### Calculated band gaps for a set of crystals of space group C2/m that contain nitrogen

For 6 crystals of space group C2/m that contain nitrogen, the band gaps given below were computed with GPAW at the revPBE level. All calculations were performed on structures previously relaxed at the PBE level. Unlike the other columns, the mean atomic mass is determined by the formula alone and not by the calculations.

| crystal | mean atomic mass (u) | band gap (eV) |
|---|---|---|
| Sc2Al2InN5 | 32.9 | 1.25 |
| Sc2InN3 | 41.1 | 1.06 |
| Sc4Al3N7 | 25.6 | 0.70 |
| YSc4Al2N7 | 30.1 | 0.48 |
| Y2Sc4AlN7 | 34.5 | 0.28 |
| YSc2N3 | 36.8 | 0.15 |

For the crystals listed, the mean atomic mass shows no evident dependence on the band gap. For the 3 entries that contain yttrium, the mean band gap amounts to 0.30 eV, as against 1.00 eV for the rest.

The band gaps reported here, being computed with revPBE, are likely to be smaller than measured ones.